### Crystals that contain fluorine: band gaps

Below are band gaps for 14 crystals that contain fluorine. They come from calculations with LDA, carried out in VASP 6.6.1. All structures had first been relaxed using PBE. The mean atomic mass is fixed by the formula and is not an output of the calculations.

\begin{tabular}{lrrr}
\hline
crystal & structure & mean atomic mass (u) & band gap (eV) \\
\hline
Ag2IF & R-3m & 90 & 0.00 \\
PbF2 & Pnma & 82 & 4.20 \\
Ag2BrF & R-3m & 79 & 0.00 \\
Hf2SeSF4 & P4/mmm & 68 & 1.07 \\
BaF2 & fluorite & 58 & 6.31 \\
Cs2SnF6 & P-3m1 & 55 & 5.14 \\
Ba3CaF8 & Pm-3m & 50 & 5.69 \\
SrF2 & fluorite & 42 & 6.39 \\
Na3Ag2F5 & Immm & 38 & 0.74 \\
K2AgF4 & Cmmm & 37 & 0.00 \\
K2PdF4 & I4/mmm & 37 & 0.00 \\
CaF2 & Pnma & 26 & 7.12 \\
K3CO3F & R-3c & 25 & 3.53 \\
KCaCO3F & P-6m2 & 23 & 4.01 \\
\hline
\end{tabular}

There is no clear link between mean atomic mass and band gap in this set. Averaged over the 4 crystals that contain silver, the band gap is 0.18 eV. For the rest it is 4.35 eV.